Computed transverse speed of sound and longitudinal speed of sound of crystals that contain hafnium

Below are the transverse speed of sound and longitudinal speed of sound of 7 crystals that contain hafnium. All values were calculated with PET-OMat-S+D3(BJ) using UPET 0.3.1.

\begin{tabular}{lrr}
\hline
crystal & transverse speed of sound (km/s) & longitudinal speed of sound (km/s) \\
\hline
Cs4ZrHfIBr11 (Cm) & 1.10 & 2.0 \\
Hf2InPt2Sb (I-42d) & 2.29 & 4.3 \\
Hf3Si3P8 (C2) & 2.62 & 4.9 \\
Hf5GeN8 (Pm) & 2.33 & 4.9 \\
BaHfFe2O6 (R3) & 2.97 & 5.5 \\
Hf5GeN8 (R-3m) & 2.72 & 5.5 \\
Hf3VO8 (Cm) & 2.68 & 5.6 \\
\hline
\end{tabular}

The highest longitudinal speed of sound in the table belongs to Hf3VO8 (5.6 km/s), the lowest to Cs4ZrHfIBr11 (2.0 km/s). Where the longitudinal speed of sound is higher, the transverse speed of sound tends to be higher too. Against the tendency, Hf3VO8 has a higher longitudinal speed of sound than BaHfFe2O6 (5.6 km/s against 5.5 km/s) and still a transverse speed of sound that is lower, 2.68 km/s against 2.97 km/s.

It remains open from these calculations whether each crystal can be made. Several of them exist only on paper.